This table holds calculated values of the minimum direct gaps for 8 crystals of space group P-4m2 that contain nitrogen, obtained with PBE0@PBE in GPAW. A relaxation with PBEsol provides the crystal structures used here. The mean atomic mass in the table is not a result of the calculations but follows from the formula.

```
crystal     mean atomic mass (u)  minimum direct gap (eV)
AlB3N4                      14.4                    5.515
GaAl3N4                     25.8                    5.244
GaAlN2                      31.2                    4.741
YGaN2                       46.7                    3.647
YInN2                       57.9                    3.086
CsLiSnN2                    57.3                    2.513
Al3GaAs2N2                  41.1                    2.140
GaInN2                      53.1                    1.973
```

- AlB3N4 has the largest minimum direct gap in the table, 5.515 eV, and GaInN2 has the smallest, 1.973 eV.
- Where the minimum direct gap is larger, the mean atomic mass is mostly lower.
- Compared with Al3GaAs2N2, YInN2 has a larger minimum direct gap, 3.086 eV against 2.140 eV, but a mean atomic mass that is higher, 57.9 u against 41.1 u.
- The 4 crystals that contain aluminium have a mean minimum direct gap of 4.410 eV, the others a mean of 2.805 eV.